The data set contains 11 elemental crystals. For each, the product of resistivity and mean free path, Drude plasma energy and mean nearest-neighbour distance were calculated with r2SCAN, using VASP.

```
crystal    resistivity × mean free path (×10⁻¹⁶ Ω m²)  Drude plasma energy (eV)  mean nearest-neighbour distance (Å)
Sn (Fmmm)                                         6.2                     11.34                                 3.28
Ir (fcc)                                          3.7                     10.69                                 2.72
Ta (bcc)                                          4.3                      8.81                                 2.87
Pt (fcc)                                          3.6                      8.80                                 2.79
Mo (bcc)                                          6.3                      8.63                                 2.73
Tc (hcp)                                          4.9                      8.33                                 2.70
Fe (hcp)                                          4.1                      7.01                                 2.38
Li (bcc)                                          9.7                      6.89                                 3.01
Na (bcc)                                         14.5                      6.04                                 3.69
La (bcc)                                          7.0                      5.05                                 3.69
Ti (hcp)                                         12.1                      3.89                                 2.87
```

As a tendency, the mean nearest-neighbour distance is larger for crystals whose product of resistivity and mean free path is larger. The tendency does not hold for Tc and Pt. Although the product of resistivity and mean free path of Tc is larger (4.9 ×10⁻¹⁶ Ω m² compared with 3.6 ×10⁻¹⁶ Ω m²), its mean nearest-neighbour distance, 2.70 Å, is smaller than that of Pt, 2.79 Å.